## Point defects in crystals that contain silicon: outward shift of the neighbours, maximum shift of a host atom and defect formation energy

The following table holds calculated outward shift of the neighbours, maximum shift of a host atom and defect formation energy for 12 point defects in crystals that contain silicon. We run all calculations with PET-OMat-S in UPET.

| crystal | crystal structure | defect | mean outward shift of neighbours (Å) | max. shift of a host atom (Å) | defect formation energy (eV) |
|---|---|---|---|---|---|
| Si | Cmcm | Si vacancy (site 2 of 2), +1% biaxial strain in the (11-20) plane, cell of 31 atoms | 0.412 | 0.69 | 3.29 |
| Si2GeO6 | C2 | Si vacancy, cell of 35 atoms | -0.061 | 0.53 | 15.42 |
| BaSi2 | CdI2 type | Ba-on-Si antisite, cell of 54 atoms | 0.300 | 0.37 | 3.75 |
| SiGe | Imm2 | Si vacancy, cell of 31 atoms | -0.185 | 0.29 | 2.79 |
| Si5C | I-4m2 | C vacancy, cell of 53 atoms | -0.003 | 0.26 | 2.03 |
| BaMg2Zn2Si3 | P-4m2 | Zn vacancy, cell of 31 atoms | 0.103 | 0.21 | 0.82 |
| Ba5Si3 | P4/ncc | Si vacancy (next to 1 Si), cell of 31 atoms | 0.034 | 0.17 | 1.34 |
| Si3Ge3N8 | R3 | Si-on-Ge antisite, cell of 28 atoms | -0.092 | 0.10 | -2.46 |
| NiPdSi | P-62m | Pd-on-Ni antisite, cell of 27 atoms | 0.063 | 0.08 | -0.02 |
| Mg2Si | antifluorite | Mg-on-Si antisite, cell of 24 atoms | 0.077 | 0.08 | 2.54 |
| Si2Ge | Imm2 | Ge-on-Si antisite (next to 4 Si), cell of 30 atoms | 0.040 | 0.04 | 0.00 |
| W2MoSi5Ge | I4mm | Mo-on-Si antisite (site 3 of 5), cell of 36 atoms | 0.025 | 0.04 | 2.45 |

In most cases, a larger maximum shift of a host atom goes together with a higher defect formation energy. One departure is seen for the Zn vacancy in BaMg2Zn2Si3, whose maximum shift of a host atom of 0.21 Å is larger than the 0.08 Å of the Mg-on-Si antisite in Mg2Si, while its defect formation energy of 0.82 eV is lower than the 2.54 eV of the Mg-on-Si antisite in Mg2Si. The Si-on-Ge antisite in Si3Ge3N8 and the Mo-on-Si antisite in W2MoSi5Ge likewise go against it. With 0.10 Å, the Si-on-Ge antisite in Si3Ge3N8 has a larger maximum shift of a host atom than the Mo-on-Si antisite in W2MoSi5Ge with 0.04 Å, yet the defect formation energy of the Si-on-Ge antisite in Si3Ge3N8 (-2.46 eV) is lower than that of the Mo-on-Si antisite in W2MoSi5Ge (2.45 eV). Each defect is neutral, and its energy counts atoms exchanged with the pure elements.